**Calculated density of states near the Fermi level, formation energy and mean nearest-neighbour distance of crystals that contain chlorine**

The density of states near the Fermi level, formation energy and mean nearest-neighbour distance reported here for 9 crystals that contain chlorine are calculated values. They were obtained with VASP 6.6.1, using PBEsol.

| crystal | structure | DOS within 0.2 eV of the Fermi level (states/eV per atom) | formation energy (eV/atom) | mean nearest-neighbour distance (Å) |
|---|---|---|---|---|
| Cs2InAgCl6 | P4/mmm | 0.106 | -1.395 | 2.736 |
| Cs2GaAgCl6 | P4/mmm | 0.111 | -1.372 | 2.658 |
| FeAgAsCl | R3m | 0.554 | -0.073 | 2.389 |
| Cs2AlTlCl6 | P4/mmm | 0.113 | -1.492 | 2.748 |
| In2Pd3PCl | R3m | 0.352 | -0.457 | 2.442 |
| TiNbCl6 | Fm-3m | 0.607 | -1.312 | 2.371 |
| HfNbCl6 | Fm-3m | 0.659 | -1.362 | 2.425 |
| Ag2AuAsCl6 | Fm-3m | 0.158 | -0.142 | 2.658 |
| ZrNbCl6 | Fm-3m | 0.625 | -1.393 | 2.421 |

The mean nearest-neighbour distances and densities of states near the Fermi level in the table are broadly anticorrelated: crystals with a larger mean nearest-neighbour distance mostly show a lower density of states near the Fermi level. One deviation from the trend is found when HfNbCl6 is compared with FeAgAsCl: with a larger mean nearest-neighbour distance (2.425 Å against 2.389 Å), HfNbCl6 nevertheless has a density of states near the Fermi level that is higher (0.659 states/eV per atom against 0.554 states/eV per atom). When the crystals are divided according to whether they contain niobium, the mean density of states near the Fermi level is 0.630 states/eV per atom for the 3 that do and 0.232 states/eV per atom for those that do not.